# Computed gap between filled and empty levels and defect formation energy for point defects in crystals that contain silicon

This table covers 15 point defects in crystals that contain silicon. For each crystal it gives the gap between filled and empty levels and defect formation energy. The values come from calculations with PBE in Quantum ESPRESSO.

| crystal | crystal structure | defect | gap between filled and empty levels (eV) | defect formation energy (eV) |
|---|---|---|---|---|
| SiGe4 | R-3m | Si-on-Ge antisite (site 4 of 4), cell of 30 atoms | 0.1 | 0.059 |
| Si3GeSn2N8 | Imm2 | Si-on-Sn antisite, cell of 28 atoms | 1.5 | -3.433 |
| Si7Sn | P-43m | Si vacancy (next to 3 Si and 1 Sn), cell of 31 atoms | 0.0 | 2.306 |
| SiGe6Sn3 | R3m | Sn vacancy (site 2 of 3), cell of 29 atoms | 0.0 | 1.723 |
| Si3Ge | R3m | Si vacancy (next to 3 Ge and 1 Si), cell of 27 atoms | 0.0 | 2.904 |
| Si5Sn | P31m | H interstitial, cell of 37 atoms | 0.0 | 1.117 |
| Mg4SiGe | P4/mmm | Ge-on-Si antisite, cell of 24 atoms | 0.1 | -0.345 |
| Si | P6_3/mmc | H interstitial, cell of 37 atoms | 0.0 | 1.501 |
| SiGe2SnO8 | Cmm2 | O vacancy (next to 1 Ge, 1 Si and 1 Sn), cell of 23 atoms | 1.6 | 3.573 |
| Si4PbC5 | R3m | C vacancy (site 2 of 5), cell of 29 atoms | 0.0 | 2.713 |
| Si3Ge5 | P-43m | Si-on-Ge antisite (next to 4 Ge), cell of 32 atoms | 0.4 | -0.026 |
| Si5GeN8 | Pm | Ge-on-Si antisite (site 5 of 5), cell of 28 atoms | 3.9 | 2.666 |
| VInSi2O8 | I-4m2 | V-on-Si antisite (site 1 of 2), cell of 36 atoms | 0.0 | 0.089 |
| SiGe | Pm | O interstitial, cell of 33 atoms | 0.3 | -1.971 |
| Ge2SiN4 | P2_1/m | N vacancy (site 3 of 4), cell of 27 atoms | 0.0 | 2.388 |

The defect formation energy does not tell us much about the gap between filled and empty levels here.

Each defect is neutral. Its energy assumes that atoms are exchanged with the pure elements.